**Calculated minimum direct gap and reflectance at 589 nm for crystals that contain oxygen**

For this table I ran VASP 6.6.1 with r2SCAN on 15 crystals that contain oxygen and took their minimum direct gap and reflectance at 589 nm from the output.

```
crystal            structure  minimum direct gap (eV)  reflectance at 589 nm (%)
Li3BiO4                I-43m                    1.717                       17.7
ZrGe2SnO6             P4/mmm                    1.932                       25.2
BaSrSb2O6                 Cm                    2.033                       31.6
TaAlSn2O6              Fm-3m                    2.241                       23.8
Mg5CdO6                P-6m2                    2.243                        8.8
TiGeO3      cubic perovskite                    2.460                       27.9
Zn2GeO4                I-42d                    2.524                       10.5
Rb2KNb3O9               P3m1                    3.100                       16.3
Ta2PbBi2O9            I4/mmm                    3.181                       19.4
ZnGeO3                   R-3                    3.280                       11.3
Mg5ZnO6                P-6m2                    3.484                        7.4
LiO                 P4_2/mnm                    4.137                        5.6
La2ScAlO6                R-3                    4.953                       13.7
SiGeO4                   I-4                    5.497                        4.8
BeO                 P4_2/mnm                    8.078                        6.3
```

I see a general trend: a larger minimum direct gap usually comes with a lower reflectance at 589 nm. I'd point out TiGeO3 and Li3BiO4 as a counterexample. TiGeO3 has a minimum direct gap of 2.460 eV and Li3BiO4 one of 1.717 eV, while their reflectances at 589 nm are 27.9 % and 17.7 %, so the reflectance at 589 nm of TiGeO3 is higher. BaSrSb2O6 comes out on top in reflectance at 589 nm at 31.6 %, while SiGeO4 sits at the bottom with 4.8 %.

Calculations of this kind do not tell us whether all of these crystals can actually be made, and some of them exist only on paper.